**Calculated elastic constant C11, longitudinal speed of sound and density of crystals that contain scandium**

I used the unnamed code with HSE06 to calculate the elastic constant C11, longitudinal speed of sound and density for 9 crystals that contain scandium. The table gives the values I obtained.

| crystal | C11 (GPa) | longitudinal speed of sound (km/s) | density (g/cm³) |
|---|---|---|---|
| La3ScO (Pm-3m) | 90.56 | 4.111 | 5.878 |
| ScAgS2 (P3m1) | 112.70 | 4.882 | 4.286 |
| MgScCu2 (Heusler) | 110.61 | 5.056 | 4.944 |
| ScAuO2 (R-3m) | 217.67 | 5.080 | 8.227 |
| Mg2Sc6O (Fm-3m) | 102.96 | 6.554 | 2.943 |
| ScCo (CsCl type) | 260.95 | 6.577 | 5.801 |
| MgSc3O (Pm-3m) | 162.59 | 7.544 | 3.244 |
| ScN (zinc blende) | 186.05 | 8.031 | 3.404 |
| ScSiO (R-3m) | 230.52 | 8.120 | 3.377 |

The longitudinal speed of sound ranges from 4.111 km/s for La3ScO to 8.120 km/s for ScSiO. When I compared the elastic constant C11 with the longitudinal speed of sound, a higher elastic constant C11 was most of the time linked to a higher longitudinal speed of sound. For ScAgS2 and Mg2Sc6O, the relation is reversed. The elastic constant C11 of ScAgS2 is higher (112.70 GPa against 102.96 GPa), but its longitudinal speed of sound is lower (4.882 km/s against 6.554 km/s).